## Distance to the site's neighbours and maximum gap near the Fermi level of point defects in crystals that contain sulfur

This entry holds the distance to the site's neighbours and maximum gap near the Fermi level of 8 point defects in crystals that contain sulfur, as calculated with r2SCAN in the unnamed code.

| crystal | crystal structure | defect | mean distance to neighbours (Å) | max. gap near the Fermi level (eV) |
|---|---|---|---|---|
| PbSb2S3O3 | Cm | Sn-doped, cell of 27 atoms | 2.09 | 1.412 |
| Ag3SbS3 | R3c | As-doped, cell of 42 atoms | 2.29 | 1.174 |
| ZnS | zinc blende | 6.25% Co | 2.30 | 1.927 |
| FePS | P2_1/c | Os-doped, cell of 36 atoms | 2.32 | 0.636 |
| Ga2Ag2TeS3 | C2 | P-doped, cell of 32 atoms | 2.37 | 1.061 |
| Zn3Hg2S5 | R3m | As-doped, cell of 30 atoms | 2.41 | 0.716 |
| NaLuS2 | R-3m | Cd-doped, cell of 28 atoms | 2.85 | 2.463 |
| ZnCd2S3 | Imm2 | I-doped, cell of 30 atoms | 2.93 | 1.722 |

Sorting by distance to the site's neighbours does not bring the maximum gaps near the Fermi level into any recognisable order.